For 10 crystals of three elements, the band gaps below were computed with HSE06+SOC using the unnamed plane-wave code. The column of mean atomic mass is taken from the formula alone.

| crystal | structure | band gap (eV) | mean atomic mass (u) |
|---|---|---|---|
| CsPbCl3 | cubic perovskite | 1.3 | 89 |
| Na3SbSe4 | I-43m | 2.1 | 63 |
| BaZrO3 | cubic perovskite | 4.7 | 55 |
| LiInTe2 | chalcopyrite | 2.1 | 94 |
| RbZnF3 | cubic perovskite | 6.3 | 42 |
| CsPbI3 | cubic perovskite | 0.4 | 144 |
| NH4Br | P-43m | 5.4 | 16 |
| CdIn2Se4 | I-4 | 1.7 | 94 |
| CsCdCl3 | cubic perovskite | 3.2 | 70 |
| CsSnI3 | P4/mbm | 0.2 | 126 |

Crystals with a higher mean atomic mass mostly have a smaller band gap. The trend fails for LiInTe2 against CsPbCl3. With the higher mean atomic mass (94 u against 89 u), LiInTe2 has the larger band gap (2.1 eV against 1.3 eV).

Mean band gap: 1.3 eV for the 4 crystals that contain caesium, 3.7 eV for the rest. Of all entries, RbZnF3 has the largest band gap, at 6.3 eV, while CsSnI3 has the smallest, at 0.2 eV.